For each of 13 films with (10-10) faces, we calculated the ionisation energy, band gap and electron affinity with PBE, using CP2K, and the results are collected in the table below. Before these calculations, the structures had been relaxed with another method, PBEsol.

| crystal | crystal structure | film | ionisation energy (eV) | band gap (eV) | electron affinity (eV) |
|---|---|---|---|---|---|
| SiC(10-10) | wurtzite | 8.0 Å, H-capped | 4.993 | 3.08 | 1.911 |
| BaSr2O3(10-10) | P-3m1 | 9.6 Å | 2.564 | 0.48 | 2.088 |
| ScGa2N3(10-10) | – | 8 Å, Sc at the surface | 3.595 | 1.45 | 2.143 |
| LuF3(10-10) | P-3m1 | 10.1 Å | 8.726 | 6.56 | 2.162 |
| Cs3RbI2Br2(10-10) | R-3m | 4.5 Å | 2.926 | 0.46 | 2.464 |
| BN(10-10) | wurtzite | 11.0 Å | 6.530 | 3.85 | 2.684 |
| Sc2InN3(10-10) | P-3m1 | 11.1 Å | 3.717 | 0.30 | 3.417 |
| Li3P(10-10) | P6_3/mmc | 10.9 Å | 3.938 | 0.37 | 3.566 |
| PtTe2(10-10) | CdI2 type | 3.5 Å | 4.330 | 0.43 | 3.904 |
| GaN(10-10) | wurtzite | 11.0 Å | 5.667 | 1.63 | 4.035 |
| TiSiC2(10-10) | P6_3mc | 14.0 Å | 4.890 | 0.52 | 4.367 |
| BP(10-10) | wurtzite | 8.3 Å | 5.116 | 0.71 | 4.409 |
| HgSe(10-10) | P3_121 | 9.8 Å | 5.558 | 1.02 | 4.538 |

If you sort the table by ionisation energy, you will find that a higher ionisation energy generally means a larger band gap. Look at Sc2InN3(10-10) and BaSr2O3(10-10) to see that the rule is not strict: Sc2InN3(10-10) has a higher ionisation energy (3.717 eV against 2.564 eV), but a smaller band gap (0.30 eV against 0.48 eV). The ionisation energy is highest for LuF3(10-10) (8.726 eV) and lowest for BaSr2O3(10-10) (2.564 eV).